### Degree of spin polarisation near the Fermi level and maximum atomic spin moment of crystals of space group R-3m

The table lists degree of spin polarisation near the Fermi level and maximum atomic spin moment for 14 crystals of space group R-3m. All values were calculated with r2SCAN in VASP 6.6.1. Structures were taken from an earlier relaxation with PBEsol.

| crystal | degree of spin polarisation (%) | max. spin moment of an atom (μB) |
|---|---|---|
| CoPd | 74.8 | 2.1 |
| Mn5Al2 | 60.4 | 2.8 |
| Hf2FePt3 | 36.7 | 3.0 |
| Fe2SbBr | 34.1 | 2.9 |
| Mn2PI | 31.9 | 3.1 |
| TaCrN2 | 24.4 | 2.4 |
| ZrCrN2 | 76.0 | 2.4 |
| CoNi | 73.8 | 1.9 |
| Mn2PBr | 23.9 | 3.2 |
| Co3Ge2S2 | 90.0 | 0.4 |
| Mn3Fe4 | 53.5 | 2.3 |
| Mn2PCl | 30.6 | 3.3 |
| CrMoN2 | 29.9 | 2.8 |
| Co2Ni2Pd | 74.2 | 2.0 |

Co3Ge2S2 has the highest degree of spin polarisation near the Fermi level in the table, at 90.0 %. Mn2PBr has the lowest, at 23.9 %. Crystals with a higher degree of spin polarisation near the Fermi level mostly have a smaller maximum atomic spin moment.

The tendency does not hold for Hf2FePt3 and TaCrN2. Here Hf2FePt3 has the higher degree of spin polarisation near the Fermi level, 36.7 % against 24.4 %, but a larger maximum atomic spin moment, 3.0 μB against 2.4 μB. The 4 crystals that contain cobalt have a mean degree of spin polarisation near the Fermi level of 78.2 %. The others have a mean of 40.1 %. Down the group, with only one element changed, the degree of spin polarisation near the Fermi level changes direction along the way: Mn2PCl 30.6 %, Mn2PBr 23.9 %, Mn2PI 31.9 %.